Crystals that contain chlorine, computed mean nearest-neighbour distance and density

Calculated values of mean nearest-neighbour distance and density for 11 crystals that contain chlorine follow. Method: PET-OMat-S. Program: UPET. The mean atomic mass is not a calculated result. It follows from the formula.

```
crystal	structure	mean nearest-neighbour distance (Å)	mean atomic mass (u)	density (g/cm³)
Na3LiBr2Cl2	Cmm2	2.577	38	2.090
Na3YCl6	R-3	2.699	37	2.232
Li2BrCl	R-3m	2.644	32	2.831
K2ScAuCl6	Fm-3m	2.758	53	3.114
Cs2NaInCl6	Fm-3m	2.832	62	3.291
Rb2SnBr3Cl3	Fmm2	2.825	71	3.388
Cs2AgSbCl6	Fm-3m	2.913	71	3.691
Cs2Zn2Br3Cl3	P-6m2	2.810	74	3.841
TiBrCl	half-Heusler	2.811	54	3.962
CsAgCl2	Cmcm	2.817	78	4.102
RbTl5BrCl5	Pmmm	3.264	114	5.253
```

Where the mean atomic mass is higher, the mean nearest-neighbour distance is usually larger too. Cs2Zn2Br3Cl3 runs against this: its mean atomic mass is higher than that of Cs2NaInCl6 (74 u against 62 u), yet its mean nearest-neighbour distance is smaller (2.810 Å against 2.832 Å). Likewise, CsAgCl2 has a higher mean atomic mass than Cs2AgSbCl6 (78 u, 71 u), and still its mean nearest-neighbour distance of 2.817 Å is smaller than the 2.913 Å found for Cs2AgSbCl6. The largest mean nearest-neighbour distance belongs to RbTl5BrCl5, at 3.264 Å. The smallest mean nearest-neighbour distance belongs to Na3LiBr2Cl2, at 2.577 Å.